**Crystals of two elements: Debye temperature, density of states near the Fermi level and Poisson's ratio**

This page gathers Debye temperature, density of states near the Fermi level and Poisson's ratio for 11 crystals of two elements. None of these numbers are measured. They come from r2SCAN calculations run in VASP. Unlike the other columns, the mean atomic mass is taken from the formula and not from the calculations.

```
crystal               elastic Debye temperature (K)  mean atomic mass (u)  DOS within 0.2 eV of the Fermi level (states/eV per atom)  Poisson's ratio
Co4N (Pm-3m)                                    452                    50                                                        1.0             0.36
IrO2 (I4_1/amd)                                 404                    75                                                        0.6             0.33
CaCd3 (Cu3Au type)                              186                    94                                                        0.5             0.32
LuAg (CsCl type)                                210                   141                                                        0.5             0.32
Mg2Cu (antifluorite)                            258                    37                                                        0.4             0.37
PdSe (P4_2/mmc)                                 171                    93                                                        0.3             0.43
PdGe (Pnma)                                     318                    90                                                        0.2             0.33
ZrSi2 (Cmcm)                                    580                    49                                                        0.2             0.20
Sn5C3 (P-43m)                                   312                    79                                                        0.2             0.30
YB6 (Pm-3m)                                     755                    22                                                        0.1             0.29
Cd2C (antifluorite)                             290                    79                                                        0.1             0.32
```

If you compare pairs of crystals, the one with the higher mean atomic mass mostly has the lower Debye temperature. An example that breaks the pattern: IrO2 (mean atomic mass 75 u, Debye temperature 404 K) and Mg2Cu (mean atomic mass 37 u, Debye temperature 258 K). Although the mean atomic mass of IrO2 is higher, its Debye temperature is higher.

We see the same kind of exception with LuAg and PdSe. With 141 u, LuAg has a higher mean atomic mass than PdSe at 93 u, but LuAg has a Debye temperature of 210 K, which is higher than the 171 K found for PdSe. Among these crystals, YB6 has the highest Debye temperature (755 K) and PdSe the lowest (171 K).